### The phonon-limited resistivity at 300 K, maximum zone-centre phonon frequency without LO shift and bulk modulus of crystals that contain hafnium, as calculated

Below are the phonon-limited resistivity at 300 K, maximum zone-centre phonon frequency without LO shift and bulk modulus of 7 crystals that contain hafnium, all calculated with PBEsol in the unnamed plane-wave code.

```
crystal,structure,resistivity from phonons at 300 K (μΩ cm),"max. phonon at Γ, no LO shift (cm⁻¹)",bulk modulus (GPa)
HfNbCN,P4/mmm,17.5,599.22,297.9
HfNbC2,I4_1/amd,21.3,621.71,285.8
Hf4CN3,I4/mmm,12.3,609.80,274.6
HfB2,P6/mmm,4.8,818.86,261.8
ZrHfAlN3,I4mm,17.8,650.35,261.1
HfZn3,Fm-3m,21.4,188.16,112.3
ScHfAl,P4/nmm,59.3,274.18,78.0
```

Looking at phonon-limited resistivity at 300 K, ScHfAl comes out highest at 59.3 μΩ cm and HfB2 lowest at 4.8 μΩ cm. There is a tendency for a higher maximum zone-centre phonon frequency without LO shift to come with a lower phonon-limited resistivity at 300 K. HfNbC2 doesn't follow this. Its maximum zone-centre phonon frequency without LO shift is higher than that of HfNbCN (621.71 cm⁻¹ against 599.22 cm⁻¹), yet its phonon-limited resistivity at 300 K, 21.3 μΩ cm, is higher than the 17.5 μΩ cm of HfNbCN.